### Table of substitution energy, distance to the site's neighbours and change in volume per atom for point defects in crystals that contain zirconium

Here we collect the substitution energy, distance to the site's neighbours and change in volume per atom of 8 point defects in crystals that contain zirconium. The values come from calculations with SevenNet-0, run in SevenNet.

```
crystal    crystal structure                      defect  substitution energy (eV)  mean distance to neighbours (Å)  change in volume (%)
ZrP2S6                P4_2/m   C-doped, cell of 36 atoms                       1.9                             1.84                 -2.83
ZrH2                  I4/mmm   O-doped, cell of 48 atoms                      -3.1                             2.20                  1.00
ZrHfN2                 P-6m2  Ti-doped, cell of 36 atoms                       0.0                             2.25                 -1.07
Zr2Hf2N3                 R3m  Nb-doped, cell of 28 atoms                       1.6                             2.26                 -0.35
ZrHf2TiN4             I4/mmm   O-doped, cell of 32 atoms                      -1.2                             2.33                  0.24
ZrTi3O8                 C222  Br-doped, cell of 36 atoms                       4.0                             2.55                  4.32
ZrAl3             Cu3Au type  Hf-doped, cell of 32 atoms                       0.3                             2.89                 -0.19
ZrSnTe                P4/nmm  Hf-doped, cell of 24 atoms                       0.4                             3.08                 -0.26
```

The lowest substitution energy belongs to O-doped ZrH2 (-3.1 eV). The highest belongs to Br-doped ZrTi3O8 (4.0 eV). Knowing the change in volume per atom of a crystal here says little about its substitution energy.

All defects are neutral, and their energies refer to exchange of atoms with the pure elements.